### Electron affinity, minimum direct gap and ionisation energy of films with (110) faces

The table below holds calculated values of electron affinity, minimum direct gap and ionisation energy for 14 films with (110) faces. All of them come from HSE06@PBE runs in GPAW. The structures come from a prior relaxation with PBEsol.

| crystal | crystal structure | film | electron affinity (eV) | minimum direct gap (eV) | ionisation energy (eV) |
|---|---|---|---|---|---|
| Mg3ZnO4(110) | – | 12 Å, Zn at the surface | 4.20 | 2.97 | 7.144 |
| GaN(110) | zinc blende | 4.9 Å | 4.04 | 2.81 | 6.460 |
| GaAs(110) | zinc blende | 16.0 Å | 3.77 | 1.51 | 5.247 |
| ZrPdSn(110) | half-Heusler | 4.5 Å | 3.49 | 1.03 | 4.203 |
| SiO2(110) | rutile | 11.8 Å | 3.40 | 5.94 | 9.345 |
| GaPO4(110) | C222_1 | 5.0 Å | 3.33 | 6.41 | 9.721 |
| Li3Sb(110) | Fm-3m | 11.5 Å | 2.87 | 1.40 | 4.266 |
| ZrSiO4(110) | – | 9 Å, O at the surface | 2.70 | 6.42 | 9.107 |
| NaI(110) | – | 11 Å, Na at the surface | 2.10 | 4.10 | 6.202 |
| Li2GeO3(110) | Cmc2_1 | 9.5 Å | 2.09 | 5.29 | 7.349 |
| CsTlICl(110) | P4mm | 10.2 Å | 1.87 | 3.41 | 5.287 |
| CsRbCl2(110) | P4/mmm | 10.1 Å | 0.95 | 5.82 | 6.766 |
| SrF2(110) | fluorite | 6.1 Å | 0.83 | 7.23 | 8.064 |
| RbH(110) | rock salt | 10.5 Å | 0.77 | 3.33 | 3.856 |

The minimum direct gap ranges from 1.03 eV for ZrPdSn(110) to 7.23 eV for SrF2(110). In most pairs of crystals, the one with the larger minimum direct gap also has the higher ionisation energy. NaI(110) breaks the pattern relative to Mg3ZnO4(110). Its minimum direct gap is larger (4.10 eV against 2.97 eV), and still its ionisation energy is lower (6.202 eV against 7.144 eV). The tendency fails again for RbH(110) against GaAs(110). With 3.33 eV, RbH(110) has a larger minimum direct gap than GaAs(110) with 1.51 eV, while its ionisation energy, 3.856 eV, is lower than the 5.247 eV of GaAs(110). Of the crystals, 5 contain oxygen. Their mean minimum direct gap is 5.41 eV, compared with 3.40 eV for the rest.